Below are effective electron mass and volume per atom of 12 crystals that contain sulfur. All values were calculated in VASP 6.6.1 with PBEsol.

```
crystal              electron mass (mₑ)  volume per atom (Å³)
CaCdS2O8 (Amm2)                   0.516                12.382
LiPt2S3 (R-3m)                    0.352                18.589
CdAgAuSiS4 (I-4)                  0.124                21.439
MgS (zinc blende)                 0.252                22.542
Mg6SeS5 (P3m1)                    0.241                23.105
Cd5Se2S3 (R3m)                    0.081                26.138
ZrTiS4 (I-4)                      1.111                26.200
Mg2Ag4Ge2Te5S3 (P1)               0.190                27.216
GeSnPb2S6 (Amm2)                  0.206                27.455
CsInS2 (I-42d)                    0.349                31.412
Pb6SeS5 (P-6m2)                   0.269                31.887
Ba4Te3S (Pm-3m)                   0.364                39.596
```

Of all entries, Ba4Te3S has the largest volume per atom and CaCdS2O8 the smallest volume per atom, at 39.596 Å³ and 12.382 Å³. These entries show no clear dependence of the volume per atom on the effective electron mass.